**Table of change in volume per atom and distance to the site's neighbours, point defects in crystals that contain nitrogen**

8 point defects in crystals that contain nitrogen are listed below with their change in volume per atom and distance to the site's neighbours. All values were calculated with SevenNet-0 in SevenNet 0.13.0.

```json
[
  {"crystal": "Al2GaN3", "crystal structure": "P3m1", "defect": "4.17% C", "change in volume (%)": 0.6, "mean distance to neighbours (Å)": 1.933},
  {"crystal": "Nb4VC2N3", "crystal structure": "P-6m2", "defect": "Mn-doped, cell of 40 atoms", "change in volume (%)": -0.3, "mean distance to neighbours (Å)": 2.123},
  {"crystal": "Ti4NbN5", "crystal structure": "R-3m", "defect": "6.67% O", "change in volume (%)": 0.0, "mean distance to neighbours (Å)": 2.129},
  {"crystal": "In8AsN7", "crystal structure": "Cm", "defect": "6.25% Zn", "change in volume (%)": -1.1, "mean distance to neighbours (Å)": 2.176},
  {"crystal": "Al2GaInN4", "crystal structure": "Pm", "defect": "Hg-doped, cell of 32 atoms", "change in volume (%)": 2.7, "mean distance to neighbours (Å)": 2.274},
  {"crystal": "InN", "crystal structure": "zinc blende", "defect": "Cd-doped, cell of 32 atoms", "change in volume (%)": 1.1, "mean distance to neighbours (Å)": 2.274},
  {"crystal": "Hf3TiC2N2", "crystal structure": "P4mm", "defect": "S-doped, cell of 32 atoms", "change in volume (%)": 2.3, "mean distance to neighbours (Å)": 2.385},
  {"crystal": "YSc2InN4", "crystal structure": "Pmmm", "defect": "S-doped, cell of 32 atoms", "change in volume (%)": 3.5, "mean distance to neighbours (Å)": 2.538}
]
```

A larger change in volume per atom mostly goes with a larger distance to the site's neighbours in this table. Al2GaN3 with 4.17% C has a larger change in volume per atom than In8AsN7 with 6.25% Zn (0.6 % against -1.1 %). Its distance to the site's neighbours is nevertheless smaller: 1.933 Å against 2.176 Å. The largest change in volume per atom belongs to S-doped YSc2InN4, at 3.5 %. The smallest change in volume per atom belongs to In8AsN7 with 6.25% Zn, at -1.1 %.